For 9 crystals of space group P-3m1, we calculated the formation energies with RPA@r2SCAN, using VASP 6.6.1, and collect the results here. The structures had been relaxed beforehand with HSE06. The mean atomic mass is not a calculated result but follows from the formula.

| crystal | formation energy (eV/atom) | mean atomic mass (u) |
|---|---|---|
| Ca2MgO3 | -3.10 | 25.4 |
| CaMg2S3 | -2.03 | 30.8 |
| Y2O3 | -3.86 | 45.2 |
| CaCu2S2 | -1.18 | 46.3 |
| AlGaAg2O4 | -1.82 | 47.1 |
| CaMg2Se3 | -1.76 | 54.3 |
| CaCu2Se2 | -1.02 | 65.0 |
| MgPb2S3 | -1.02 | 89.1 |
| Bi2O3 | -1.22 | 93.2 |

As the formation energy rises, the mean atomic mass mostly rises too, though not in every case. Compare CaCu2S2 and CaMg2Se3: CaCu2S2 has the higher formation energy, -1.18 eV/atom against -1.76 eV/atom, yet its mean atomic mass of 46.3 u is lower than the 54.3 u found for CaMg2Se3.